For 16 point defects in crystals that contain germanium, the outward shift of the neighbours and density of states near the Fermi level were computed at the PBE level with VASP 6.6.1. The values are given in the table.

| crystal | crystal structure | defect | mean outward shift of neighbours (Å) | DOS within 0.4 eV of the Fermi level (states/eV per atom) |
|---|---|---|---|---|
| Ti3Co3Si2Ge | P-62m | Si vacancy, cell of 26 atoms | -0.110 | 0.74 |
| V4GeS8 | F-43m | V vacancy, cell of 25 atoms | -0.004 | 0.37 |
| Pt4SiGe | Cmmm | Ge vacancy, cell of 23 atoms | -0.086 | 0.35 |
| Ta3Si5Ge | C2 | Ta vacancy (10-fold site), cell of 26 atoms | -0.069 | 0.30 |
| GeSn | P3m1 | Sn vacancy (next to 4 Ge), cell of 31 atoms | -0.739 | 0.28 |
| Si4GePb | P3m1 | Si vacancy (site 1 of 4), cell of 23 atoms | -0.280 | 0.28 |
| SiGe4Sn3 | P3m1 | Sn vacancy (site 3 of 3), cell of 31 atoms | -0.412 | 0.27 |
| WSiGe2O8 | Immm | Si-on-Ge antisite, cell of 24 atoms | -0.095 | 0.23 |
| WSiGe | I4mm | W vacancy, cell of 26 atoms | -0.024 | 0.21 |
| MoSiGe | I4mm | Ge-on-Si antisite, cell of 27 atoms | 0.021 | 0.20 |
| GeSn2C | P-4m2 | C-on-Ge antisite, cell of 32 atoms | -0.316 | 0.20 |
| Si2Ge3C | P3m1 | C vacancy, cell of 23 atoms | -0.230 | 0.19 |
| W3Si5Ge | Fmm2 | W vacancy (next to 3 Ge and 7 Si), cell of 26 atoms | -0.027 | 0.18 |
| Si5Ge2SnC4 | P3m1 | Si-on-Ge antisite (3-fold site), cell of 36 atoms | -0.038 | 0.16 |
| Si2GeC | Pmm2 | C-on-Si antisite (next to 2 Ge and 2 Si), cell of 32 atoms | -0.288 | 0.11 |
| Si3Ge2Sn2C3 | P3m1 | Si-on-C antisite (site 2 of 3), cell of 30 atoms | 0.397 | 0.11 |

Among these crystals, the outward shift of the neighbours was largest for the Si-on-C antisite in Si3Ge2Sn2C3, with 0.397 Å, and smallest for the Sn vacancy in GeSn, with -0.739 Å. The outward shift of the neighbours and the density of states near the Fermi level did not follow each other in any evident way. A mean outward shift of the neighbours of -0.095 Å was found for the 13 crystals that contain silicon, and one of -0.353 Å for the rest.